# The elastic constant C33 and elastic constant C11 of crystals that contain boron

My calculations with PET-OMat-S in UPET gave the elastic constant C33 and elastic constant C11 of the 10 crystals that contain boron shown in the table.

\begin{tabular}{lrr}
\hline
crystal & C33 (GPa) & C11 (GPa) \\
\hline
RuBC (P6\_3mc) & 555 & 623.24 \\
AlB2Sb3 (I-4m2) & 120 & 130.16 \\
AlGa2BSb4 (R3m) & 112 & 92.98 \\
Ga5BAs6 (P3m1) & 145 & 121.42 \\
BSb (wurtzite) & 239 & 217.93 \\
Hf6Sn2B (P-62m) & 157 & 193.61 \\
Al2InB5N8 (I-4m2) & 471 & 412.46 \\
ScIn3B3 (R3m) & 135 & 123.43 \\
TaNb2B2 (P4/mbm) & 435 & 490.69 \\
VCd2BO6 (R3) & 149 & 154.65 \\
\hline
\end{tabular}

As far as I can see, the elastic constant C33 tends to be higher where the elastic constant C11 is higher, with some exceptions. For AlB2Sb3 and Ga5BAs6, the relation is reversed. The elastic constant C11 of AlB2Sb3 is higher (130.16 GPa against 121.42 GPa), but its elastic constant C33 is lower (120 GPa against 145 GPa). The elastic constant C11 ranges from 92.98 GPa for AlGa2BSb4 to 623.24 GPa for RuBC.